**Change in volume per atom, density of states near the Fermi level and distance to the site's neighbours for a set of point defects in crystals that contain nitrogen**

We have now completed r2SCAN calculations in GPAW for 14 point defects in crystals that contain nitrogen, and the table below gives the resulting change in volume per atom, density of states near the Fermi level and distance to the site's neighbours for each of them.

```
crystal,crystal structure,defect,change in volume (%),DOS within 0.4 eV of the Fermi level (states/eV per atom),mean distance to neighbours (Å)
B4AsN3,Pmm2,25% Ge,49.1,0.1,2.30
B2AsN,Pm,16.7% Si,31.3,0.1,2.53
Hf3Ti2MoN6,Pm,16.7% Cl,10.8,0.3,2.58
TiMo3N4,P-6m2,25% S,10.7,0.4,2.43
Hf2Ti2AlN3,P6_3/mmc,16.7% As,7.3,0.3,2.69
W3Mo5N8,P-6m2,12.5% S,5.0,0.5,2.48
TaWCN,Pmm2,25% Bi,5.0,0.2,2.41
TaNbCN,P3m1,25% F,1.7,0.4,2.34
HfTi3C2N2,Pmmm,25% O,0.5,0.3,2.29
Ti3Mo5N8,Pmm2,12.5% H,0.0,0.4,2.20
TaVN2,P-6,16.7% Nb,-0.1,0.2,2.16
ZrTi2N3,P-3m1,25% Nb,-1.1,0.4,2.24
ZrN,rock salt,25% Nb,-2.8,0.4,2.27
ZrTiCN,P4mm,25% V,-4.1,0.3,2.24
```

As the distance to the site's neighbours becomes larger, the change in volume per atom generally becomes larger as well, though a few crystals may depart from this pattern. Against this trend, Hf2Ti2AlN3 with 16.7% As combines a larger distance to the site's neighbours than B4AsN3 with 25% Ge (2.69 Å versus 2.30 Å) with a change in volume per atom that is smaller (7.3 % versus 49.1 %). B4AsN3 with 25% Ge and HfTi3C2N2 with 25% O have almost the same distance to the site's neighbours (2.30 Å and 2.29 Å), yet their change in volume per atom differs clearly, at 49.1 % and 0.5 %. The largest change in volume per atom in the table belongs to B4AsN3 with 25% Ge (49.1 %), and the smallest to ZrTiCN with 25% V (-4.1 %).